Calculated values of the band gaps for 11 crystals that contain tungsten are collected in the table. The calculations used LDA (VWN) in FLEUR. The crystal structures were relaxed beforehand with rev-vdW-DF2, a different method from the one used for these values. Unlike the other columns, the mean atomic mass is not calculated but taken from the formula.

```
crystal            mean atomic mass (u)  band gap (eV)
W2SeS3 (Pm)                       90.47           0.93
WMoTe4 (P-3m1)                   131.70           0.71
WSnTe4 (P2/m)                    135.49           0.00
WMo3Te6Se2 (P3m1)                116.27           0.31
WMoSe4 (P-3m1)                    99.28           0.84
WMoSe4 (P-6m2)                    99.28           0.84
WMoO4 (P-3m1)                     57.30           0.39
WMoS4 (P-3m1)                     68.01           0.82
WPCl (P-6m2)                      83.42           0.00
WS2 (Pa-3)                        82.65           0.00
PtWTe2Se2 (P3m1)                 132.01           0.00
```

For WMoO4 0.39 eV, WMoS4 0.82 eV, WMoSe4 (P-3m1) 0.84 eV, WMoTe4 0.71 eV, where a single element moves down its group, the band gap shows no steady trend. No clear connection between mean atomic mass and band gap appears among the crystals listed. Grouping the crystals helps here: the 6 that contain molybdenum have a mean band gap of 0.65 eV, the rest a mean of 0.19 eV.